**Table of band gaps for crystals of space group Immm**

Below are the band gaps of 8 crystals of space group Immm. The calculations used PBEsol as implemented in GPAW. The geometries used here come from earlier relaxations with PBE. The column for mean atomic mass comes from the formula, not from the calculations.

\begin{tabular}{lrr}
\hline
crystal & band gap (eV) & mean atomic mass (u) \\
\hline
TiSi3O8 & 1.71 & 22 \\
TiGe3O8 & 1.53 & 33 \\
YSc4N5 & 0.00 & 34 \\
TiSn3O8 & 1.62 & 44 \\
TaV2C3 & 0.00 & 53 \\
Ta2VC3 & 0.00 & 75 \\
CsLi2I3 & 3.52 & 88 \\
Pb5SeS4 & 0.31 & 124 \\
\hline
\end{tabular}

The mean atomic mass does not follow the band gap in any clear way here. Down the group, the band gap changes direction along the way: TiSi3O8 1.71 eV, TiGe3O8 1.53 eV, TiSn3O8 1.62 eV.